We start from a table of 8 crystals that contain phosphorus. For each one it gives the band gap and elastic constant C11, as calculated with r2SCAN in the unnamed plane-wave code.

```
crystal    structure  band gap (eV)  C11 (GPa)
NaMgP         P4/nmm           2.30       93.5
CaCdGeP2      P6_3mc           0.19      103.0
Cu2SiSnP4        I-4           0.00      103.6
AlInAsP         P3m1           1.34      123.7
Ag3P       ReO3 type           1.42      129.7
Ga2CuPSe2      I-4m2           0.56      136.6
AlInP2         P-4m2           1.92      144.5
ZnSiP2         I-42d           1.55      149.4
```

In this set, no crystal has an elastic constant C11 above that of ZnSiP2 (149.4 GPa), and none has one below that of NaMgP (93.5 GPa). The elastic constant C11 does not follow the band gap in any clear way for these crystals.

Whether all of these crystals can be made is not something such calculations reveal. Some have only been studied on paper.